## Crystals of four elements: volume per atom, density and formation energy

Here we look at 9 crystals of four elements. Their volume per atom, density and formation energy were calculated with MACE-MPA-0 in MACE 0.3.16 and are given in the table. Unlike the other columns, the mean atomic mass is not calculated here but taken from the formula.

```
crystal             mean atomic mass (u)  volume per atom (Å³)  density (g/cm³)  formation energy (eV/atom)
SiGeSn2S8 (Cmm2)                      50                 21.72             3.79                      -0.146
AlInSbP (Pmm2)                        74                 27.62             4.43                      -0.231
AlIn6As3P4 (R3m)                      76                 26.92             4.69                      -0.265
SrHfRu2Si2 (P4mm)                     87                 20.24             7.17                      -0.553
ZrMoCN (R3m)                          53                 11.33             7.81                      -0.746
Na2Nb2Te3O3 (R3m)                     66                 21.55             5.11                      -1.319
Mg2ZnHgO4 (Imm2)                      47                 11.87             6.62                      -1.750
KLaRu2O6 (Imm2)                       48                 12.50             6.33                      -1.822
SrHf2PbO6 (P4/nbm)                    75                 14.05             8.84                      -3.142
```

On the whole, the volume per atom goes down as the density goes up: where the density is higher, the volume per atom tends to be smaller. The tendency does not hold everywhere. Compare SrHfRu2Si2 and KLaRu2O6: the density is 7.17 g/cm³ for SrHfRu2Si2 and 6.33 g/cm³ for KLaRu2O6, while the volume per atom is 20.24 Å³ for SrHfRu2Si2 and 12.50 Å³ for KLaRu2O6, so the volume per atom of SrHfRu2Si2 is larger. It may seem odd that SrHfRu2Si2 is denser than KLaRu2O6 while taking up more room per atom. The explanation is the mean atomic mass, which is 87 u for SrHfRu2Si2 and 48 u for KLaRu2O6. Because density is this mass divided by the volume per atom, the heavier atoms decide the comparison.